## Computed distance to the site's neighbours and change in volume per atom for point defects in crystals that contain molybdenum

For 13 point defects in crystals that contain molybdenum, the table gives the distance to the site's neighbours and change in volume per atom. The calculations used PET-OMat-S as implemented in UPET 0.3.1.

<table>
<tr><th>crystal</th><th>crystal structure</th><th>defect</th><th>mean distance to neighbours (Å)</th><th>change in volume (%)</th></tr>
<tr><td>TiMo3C2N2</td><td>P-3m1</td><td>Se-doped, cell of 32 atoms</td><td>2.3725</td><td>3.68</td></tr>
<tr><td>CsLiMoO4</td><td>F-43m</td><td>Co-doped, cell of 28 atoms</td><td>1.9335</td><td>1.51</td></tr>
<tr><td>NbAl10Mo</td><td>R-3</td><td>Sn-doped, cell of 48 atoms</td><td>2.9027</td><td>1.47</td></tr>
<tr><td>TiTaMo2Si8</td><td>C222</td><td>6.25% Ga</td><td>2.6896</td><td>0.76</td></tr>
<tr><td>NiMoP2</td><td>P6_3/mmc</td><td>Nb-doped, cell of 32 atoms</td><td>2.5813</td><td>0.60</td></tr>
<tr><td>TiMoC2</td><td>R-3m</td><td>B-doped, cell of 28 atoms</td><td>2.2005</td><td>0.54</td></tr>
<tr><td>BaMoO4</td><td>I4_1/a</td><td>W-doped, cell of 24 atoms</td><td>1.8219</td><td>0.41</td></tr>
<tr><td>WMo4</td><td>C2/m</td><td>3.57% Ta</td><td>2.7663</td><td>0.38</td></tr>
<tr><td>ZrIr2MoSi2</td><td>Pmn2_1</td><td>Pt-doped, cell of 24 atoms</td><td>2.4885</td><td>0.25</td></tr>
<tr><td>NbMoN2</td><td>Pmm2</td><td>Ta-doped, cell of 32 atoms</td><td>2.2137</td><td>-0.06</td></tr>
<tr><td>Ta3Mo3Si2C4</td><td>P-3m1</td><td>11.1% V</td><td>2.0736</td><td>-0.58</td></tr>
<tr><td>TiMoN2</td><td>C2/m</td><td>V-doped, cell of 32 atoms</td><td>2.1120</td><td>-0.68</td></tr>
<tr><td>MoB2</td><td>P6/mmm</td><td>Cr-doped, cell of 24 atoms</td><td>2.3748</td><td>-1.33</td></tr>
</table>

Of all entries, Sn-doped NbAl10Mo has the largest distance to the site's neighbours (2.9027 Å). W-doped BaMoO4 has the smallest (1.8219 Å). In this set, the distance to the site's neighbours does not follow the change in volume per atom in any clear way.